# Computed effective hole mass and formation energy across crystals of three elements

This page gives calculated effective hole mass and formation energy for 18 crystals of three elements. The calculations were done in VASP at the HSE06 level. The mean atomic mass is simply derived from the formula, so it does not depend on the calculations.

| crystal | hole mass (mₑ) | mean atomic mass (u) | formation energy (eV/atom) |
|---|---|---|---|
| InAsF6 (R-3) | 3.761 | 38.0 | −2.176 |
| InPF6 (R-3) | 3.709 | 32.5 | −2.569 |
| Si3SnO8 (P3m1) | 2.131 | 27.6 | −2.494 |
| MgTiO3 (R3c) | 1.913 | 24.0 | −3.122 |
| CaTiO3 (I4/mcm) | 1.724 | 27.2 | −3.306 |
| MgCN2 (R-3m) | 1.111 | 16.1 | −0.679 |
| SrMgO2 (P4/mmm) | 1.002 | 36.0 | −2.425 |
| YAlO3 (cubic perovskite) | 0.732 | 32.8 | −3.399 |
| Sn4Se7S (R3m) | 0.653 | 88.3 | −0.385 |
| CaMg2S3 (P-3m1) | 0.507 | 30.8 | −1.782 |
| SrB2C2 (I4/mcm) | 0.490 | 26.7 | −0.327 |
| MgZnSe2 (Pmc2_1) | 0.440 | 61.9 | −1.134 |
| Sr2CaSe3 (P-3m1) | 0.424 | 75.4 | −2.239 |
| Al5InP6 (P3m1) | 0.402 | 36.3 | −0.640 |
| ScInS2 (P6_3/mmc) | 0.292 | 56.0 | −1.449 |
| MgZn2P2 (P-3m1) | 0.275 | 43.4 | −0.455 |
| CsZnSb (P-6m2) | 0.153 | 106.7 | −0.471 |
| ZnSnAs2 (I-42d) | 0.099 | 83.5 | −0.274 |

The effective hole mass ranges from 0.099 mₑ for ZnSnAs2 up to 3.761 mₑ for InAsF6. On the whole, the effective hole mass and the formation energy move in opposite directions: a larger effective hole mass tends to come with a lower formation energy. InAsF6 and YAlO3 do not follow this. The effective hole mass of InAsF6 is larger (3.761 mₑ versus 0.732 mₑ), but its formation energy of −2.176 eV/atom is higher than the −3.399 eV/atom of YAlO3. Sn4Se7S and ScInS2 also go against the trend: the effective hole mass of Sn4Se7S is larger (0.653 mₑ against 0.292 mₑ), yet its formation energy is higher (−0.385 eV/atom against −1.449 eV/atom). The mean effective hole mass is 2.041 mₑ for the 4 crystals that contain indium and 0.832 mₑ for all other crystals in the table.